# Volume per atom and elastic constant C13, calculated for crystals of space group P-4m2 that contain tin

For 6 crystals of space group P-4m2 that contain tin, volume per atom and elastic constant C13 were calculated with GFN1-xTB in tblite 0.8.0, and the table gives the results.

```
crystal	volume per atom (Å³)	C13 (GPa)
SiGeSn2	27.9	55
Ge3Sn	26.1	56
Si5Sn3	25.7	59
Si7Sn	23.0	62
Si14GeSn	22.6	62
GeSnC14	7.3	249
```

Of all entries, GeSnC14 has the highest elastic constant C13 (249 GPa) and SiGeSn2 the lowest (55 GPa). Elastic constant C13 and volume per atom tend to move in opposite directions in this table.